Calculations with r2SCAN+D3(BJ) in VASP give the Poisson's ratio and volume per atom of the 8 crystals that contain phosphorus shown in the table.

| crystal | Poisson's ratio | volume per atom (Å³) |
|---|---|---|
| PI3 (P6_3) | 0.2227 | 40.34 |
| InP (zinc blende) | 0.2945 | 25.38 |
| CdPSe3 (R-3) | 0.2569 | 24.68 |
| AsP3 (R-3m) | 0.1915 | 17.60 |
| Al4Ga2Sb3As2P (Pm) | 0.2542 | 25.16 |
| In3Sb2P (Imm2) | 0.2865 | 31.25 |
| Al3GaSb2P2 (P-4m2) | 0.2645 | 24.17 |
| Mg3P2 (P-3m1) | 0.2900 | 18.94 |

No clear trend connects the Poisson's ratio with the volume per atom for these crystals.